We calculated the minimum optical phonon frequency and mean nearest-neighbour distance of 10 crystals that contain tellurium with rVV10 in the unnamed plane-wave code and give the results in the table. The column for mean atomic mass is taken from the formula alone.

| crystal | min. optical phonon at Γ (cm⁻¹) | mean atomic mass (u) | mean nearest-neighbour distance (Å) |
|---|---|---|---|
| PdTe2 (Pa-3) | 56.2 | 120.54 | 2.8008 |
| W4Te3Se3S2 (P3m1) | 14.0 | 118.27 | 2.6006 |
| NbMoTe4 (P-6m2) | 22.1 | 116.54 | 2.8029 |
| SbAsTe3 (C2/m) | -48.8 | 115.90 | 2.9626 |
| Ga3GeBiTe7 (P3m1) | -64.0 | 115.33 | 2.9205 |
| ScInGe2Te5 (P3m1) | -41.0 | 104.78 | 2.9469 |
| Sn4TeSeS2 (Pm) | 29.6 | 93.19 | 2.7369 |
| As4Te4SeS (P2/m) | -32.1 | 92.11 | 2.8387 |
| FeTe (P4/nmm) | 83.4 | 91.72 | 2.5971 |
| Mo4Te3Se3S2 (P3m1) | 15.7 | 88.97 | 2.5973 |

The minimum optical phonon frequency is highest for FeTe (83.4 cm⁻¹) and lowest for Ga3GeBiTe7 (-64.0 cm⁻¹). Sorting by mean nearest-neighbour distance roughly sorts by minimum optical phonon frequency as well, but in the opposite direction. PdTe2 and Mo4Te3Se3S2 go the other way. Although the mean nearest-neighbour distance of PdTe2 is larger (2.8008 Å versus 2.5973 Å), its minimum optical phonon frequency of 56.2 cm⁻¹ is higher than the 15.7 cm⁻¹ found for Mo4Te3Se3S2. With a mean nearest-neighbour distance of 2.6006 Å for W4Te3Se3S2 and 2.5971 Å for FeTe, the two are close in mean nearest-neighbour distance. Their minimum optical phonon frequencies, 14.0 cm⁻¹ and 83.4 cm⁻¹, are not. A few words on reading the phonon table: any frequency listed as negative is really imaginary, and an imaginary mode shows that the structure is not stable in this form.